The table below gives Fermi velocity, density of states near the Fermi level and maximum atomic spin moment for 8 crystals that contain cobalt. All values were obtained from r2SCAN calculations carried out in VASP 6.6.1. The crystal structures had been relaxed with PBEsol before these calculations.

| crystal | structure | mean Fermi velocity (×10⁵ m/s) | DOS within 0.2 eV of the Fermi level (states/eV per atom) | max. spin moment of an atom (μB) |
|---|---|---|---|---|
| CoSi2 | P6/mmm | 3.125 | 0.98 | 1.38 |
| CoNi2Cu | C2/m | 3.244 | 0.85 | 1.87 |
| CoAg3 | Pmm2 | 6.457 | 0.35 | 2.06 |
| CoO | P4_2/mmc | 1.757 | 0.95 | 0.33 |
| CoAg | R-3m | 5.419 | 0.52 | 1.99 |
| VCo2Ge | Heusler | 2.185 | 0.69 | 1.17 |
| CoCu | R-3m | 5.302 | 0.54 | 1.85 |
| CoCuAgSn | F-43m | 7.935 | 0.29 | 1.65 |

The values of the maximum atomic spin moment span a range between CoO, at 0.33 μB, and CoAg3, at 2.06 μB. In general, the Fermi velocity is higher where the maximum atomic spin moment is larger, with some exceptions. Compared with CoCuAgSn, CoNi2Cu has a larger maximum atomic spin moment (1.87 μB versus 1.65 μB) but a Fermi velocity that is lower (3.244 ×10⁵ m/s versus 7.935 ×10⁵ m/s), contrary to the general tendency. The 3 crystals that contain silver have a mean maximum atomic spin moment of 1.90 μB, the others one of 1.32 μB.